# Longitudinal speed of sound and Young's modulus in crystals that contain hafnium

The table lists longitudinal speed of sound and Young's modulus for 13 crystals that contain hafnium. All values were calculated with SevenNet-l3i5+D3(BJ) in SevenNet 0.13.0. Such calculations leave open whether all of these crystals can be made. Some of them exist only on paper.

```
crystal                longitudinal speed of sound (km/s)  Young's modulus (GPa)
Y4HfTi3O14 (R-3m)                                   7.463                    240
Zr4HfO10 (I4/mmm)                                   7.219                    249
ZrHfGe2O8 (I-4)                                     6.863                    230
ZrHfO4 (P2_1/c)                                     6.780                    236
Hf2SiGeO8 (I-4)                                     6.684                    247
Y4Hf3TiO14 (R-3m)                                   6.670                    240
HfZn2GeO6 (R3)                                      6.469                    222
Sr2HfTiO6 (P4mm)                                    6.464                    215
HfTiZn2O6 (R3)                                      6.410                    187
HfO2 (Pca2_1)                                       5.871                    279
BaLa2HfO6 (P2_1/c)                                  4.962                    125
HfTiSe4 (Pc)                                        3.940                     75
HfRhBi (half-Heusler)                               3.897                     98
```

Crystals with a higher Young's modulus mostly have a higher longitudinal speed of sound as well. Against the trend, HfO2 has a higher Young's modulus than ZrHfGe2O8, 279 GPa against 230 GPa, and a longitudinal speed of sound that is lower, 5.871 km/s against 6.863 km/s. HfO2 has the highest Young's modulus in the table, 279 GPa. HfTiSe4 has the lowest, 75 GPa.